I ran PET-OMat-S calculations in UPET for 12 crystals of space group I4/mmm. The table gives their Debye temperature, formation energy and Young's modulus.

| crystal | elastic Debye temperature (K) | formation energy (eV/atom) | Young's modulus (GPa) |
|---|---|---|---|
| Nb7Ru | 271.68 | -0.114 | 109 |
| TaNb2W5 | 299.36 | -0.050 | 225 |
| Ni2Ir3Si10 | 312.22 | -0.448 | 106 |
| Al2NiPt5 | 314.87 | -0.668 | 218 |
| ThRu2Ge2 | 325.64 | -0.674 | 182 |
| InNi3 | 338.39 | -0.049 | 142 |
| Ni2Cu2Rh | 377.72 | 0.088 | 173 |
| Al8CoNiPt2Ru4 | 463.17 | -0.779 | 245 |
| Zn2AlCo3 | 473.64 | -0.184 | 212 |
| Hf2VN3 | 504.74 | -1.551 | 331 |
| Ta2NbC3 | 563.09 | -0.603 | 441 |
| Zr4HfTi2WN8 | 579.55 | -1.542 | 339 |

Crystals with a higher Young's modulus mostly have a higher Debye temperature as well. It is a tendency, not a strict rule. TaNb2W5 and InNi3 go against this. TaNb2W5 has the higher Young's modulus, 225 GPa against 142 GPa. Yet its Debye temperature is lower, 299.36 K against 338.39 K. Zr4HfTi2WN8 has the highest Debye temperature in the table, at 579.55 K. Nb7Ru has the lowest, at 271.68 K.